Calculations with rVV10 in the unnamed plane-wave code yielded the density, mean nearest-neighbour distance and formation energy of 10 crystals that contain niobium, which are listed below.

| crystal | density (g/cm³) | mean nearest-neighbour distance (Å) | formation energy (eV/atom) |
|---|---|---|---|
| TiNb3O8 (P2/m) | 5.325 | 2.0193 | −2.859 |
| ScNbGe2F6 (Amm2) | 4.370 | 2.1735 | −2.299 |
| ScNbSn2F6 (Amm2) | 4.938 | 2.2328 | −2.375 |
| ScNbPb2F6 (Amm2) | 6.699 | 2.3093 | −2.453 |
| NbMoS4 (C2/m) | 4.545 | 2.4534 | −1.060 |
| NbWSe2S2 (Pm) | 6.643 | 2.4950 | −0.822 |
| Nb2WMoSe4S4 (Pm) | 6.062 | 2.4959 | −0.843 |
| NbMoSe2S2 (Pm) | 5.482 | 2.4968 | −0.872 |
| Nb2W2Te4SeS3 (P3m1) | 7.260 | 2.6102 | −0.492 |
| Nb2TeSe (P3m1) | 7.446 | 2.7616 | −0.126 |

Among the crystals considered, Nb2TeSe has the largest mean nearest-neighbour distance (2.7616 Å) and TiNb3O8 the smallest (2.0193 Å). For most of the crystals, a larger mean nearest-neighbour distance goes together with a higher formation energy. An exception is ScNbPb2F6: its mean nearest-neighbour distance (2.3093 Å) is larger than that of ScNbGe2F6 (2.1735 Å), yet its formation energy (−2.453 eV/atom) is lower than that of ScNbGe2F6 (−2.299 eV/atom). Another departure concerns NbMoSe2S2, whose mean nearest-neighbour distance of 2.4968 Å exceeds the 2.4950 Å of NbWSe2S2, while its formation energy of −0.872 eV/atom is lower than the −0.822 eV/atom obtained for NbWSe2S2. Descending the group, the mean nearest-neighbour distance grows steadily (ScNbGe2F6 2.1735 Å, ScNbSn2F6 2.2328 Å, ScNbPb2F6 2.3093 Å).

These results do not imply that all of the crystals can be prepared. Calculations of this kind are silent on that question, and some of the structures are hypothetical.